We calculated the band gap, elastic constant C44 and longitudinal speed of sound of 14 crystals of four elements with r2SCAN as implemented in GPAW 26.7.0, and the table that follows reports the values obtained.

\begin{tabular}{lrrrr}
\hline
crystal & structure & band gap (eV) & C44 (GPa) & longitudinal speed of sound (km/s) \\
\hline
Al3Ga3As5P & P3m1 & 1.532 & 42 & 5.735 \\
AlGa2SbP2 & P3m1 & 0.332 & 39 & 5.697 \\
Ga3InAsP3 & P3m1 & 1.143 & 38 & 5.545 \\
Mg2InCuS4 & I-42m & 1.538 & 33 & 5.377 \\
Zn2AlAgS4 & I-42m & 2.428 & 39 & 5.326 \\
Al3In3As5P & P3m1 & 1.004 & 32 & 5.050 \\
Mg2AlCuSe4 & I-42m & 1.931 & 29 & 4.721 \\
InCd2CuS4 & I-42m & 0.599 & 31 & 4.467 \\
Zn2Cd2SeS3 & P3m1 & 1.213 & 19 & 4.431 \\
GaInAg2S4 & I-42m & 0.838 & 22 & 4.323 \\
Rb2NaYCl6 & Fm-3m & 5.672 & 9 & 3.779 \\
AlCd2AgTe4 & I-42m & 1.393 & 22 & 3.433 \\
Cs2AgAsBr6 & Fm-3m & 0.987 & 11 & 3.043 \\
KMgBiH6 & P3m1 & 2.841 & 6 & 2.424 \\
\hline
\end{tabular}

The calculated longitudinal speed of sound reaches its largest value for Al3Ga3As5P, namely 5.735 km/s, and its smallest for KMgBiH6, namely 2.424 km/s. The elastic constant C44 and the longitudinal speed of sound broadly rise together: crystals whose elastic constant C44 is higher usually also have a higher longitudinal speed of sound. One pair that departs from this trend is Zn2AlAgS4 and Ga3InAsP3. Although the elastic constant C44 of Zn2AlAgS4 is higher (39 GPa compared with 38 GPa), its longitudinal speed of sound of 5.326 km/s is lower than the 5.545 km/s found for Ga3InAsP3. The mean longitudinal speed of sound amounts to 5.507 km/s among the 4 crystals that contain phosphorus and to 4.132 km/s among the remaining ones.

Calculations of this kind do not show whether all of these crystals can actually be made, and some of them exist only on paper.